### A table of densities for crystals that contain carbon

For 11 crystals that contain carbon, the following table gives the densities as calculated with PBE in VASP. The mean atomic mass is fixed by the formula, so it is not a calculated result like the rest.

\begin{tabular}{lrrr}
\hline
crystal & structure & density (g/cm³) & mean atomic mass (u) \\
\hline
Ti2CO6 & C222 & 2.44 & 23 \\
Ti3V3Al2C4 & P3m1 & 4.68 & 33 \\
Nb4C3N2 & C2/m & 6.34 & 48 \\
ZrNbCN & R3m & 7.41 & 53 \\
Zr8Al2C3N3 & P-3m1 & 6.06 & 54 \\
Ti3Al2W3C4 & P-3m1 & 8.89 & 66 \\
Ta2NbMoC4 & Cm & 11.23 & 75 \\
Hf3Nb3Al2C4 & P-3m1 & 8.79 & 76 \\
Ta4VC5 & I4/mmm & 12.74 & 83 \\
HfRuC & P-62m & 12.91 & 97 \\
GePb8C & Imm2 & 8.07 & 174 \\
\hline
\end{tabular}

No crystal here goes above the density of HfRuC, which is 12.91 g/cm³, or below that of Ti2CO6, which is 2.44 g/cm³. On the whole, crystals with a higher density also have a higher mean atomic mass, though not every pair follows this. Not every crystal fits, though. Ta2NbMoC4 has a higher density than GePb8C (11.23 g/cm³ against 8.07 g/cm³), yet a lower mean atomic mass (75 u against 174 u). GePb8C has heavier atoms than Ta2NbMoC4, but they also take up more room, 35.8 Å³ per atom compared with 11.1 Å³. Density is mean atomic mass over volume per atom, so this larger volume is what makes GePb8C the less dense crystal. On average, the density is 5.34 g/cm³ for the 3 crystals that contain titanium and 9.19 g/cm³ for the rest.